Calculated formation energy and Debye temperature for crystals that contain phosphorus

Using UPET with PET-OMat-S, we calculated the formation energy and Debye temperature for 9 crystals that contain phosphorus. The table shows what came out.

| crystal | structure | formation energy (eV/atom) | elastic Debye temperature (K) |
|---|---|---|---|
| GaIn4Sb2P3 | Imm2 | -0.16 | 247 |
| Cu6BiPS8 | F-43m | -0.19 | 248 |
| AlIn5P6 | Pmm2 | -0.29 | 315 |
| Ca3Ag3AsP2 | P-62c | -0.76 | 326 |
| Al2GaSbP2 | Cm | -0.38 | 381 |
| Al4As3P | Pmm2 | -0.51 | 411 |
| TaNb3P2N2 | Pm | -0.89 | 482 |
| AlCo6P4 | P-6m2 | -0.58 | 507 |
| LuFe4P12 | Im-3 | -0.59 | 633 |

The highest Debye temperature belongs to LuFe4P12 (633 K). The lowest Debye temperature belongs to GaIn4Sb2P3 (247 K). The formation energy and the Debye temperature mostly move in opposite directions here. The tendency does not hold everywhere. Compare Al4As3P and Ca3Ag3AsP2: the formation energy is -0.51 eV/atom for Al4As3P and -0.76 eV/atom for Ca3Ag3AsP2, while the Debye temperature is 411 K for Al4As3P and 326 K for Ca3Ag3AsP2, so the Debye temperature of Al4As3P is higher. A similar exception appears for LuFe4P12 and TaNb3P2N2. Here the formation energy of LuFe4P12 is higher, -0.59 eV/atom against -0.89 eV/atom for TaNb3P2N2, but the Debye temperature of LuFe4P12 is higher: 633 K compared with 482 K.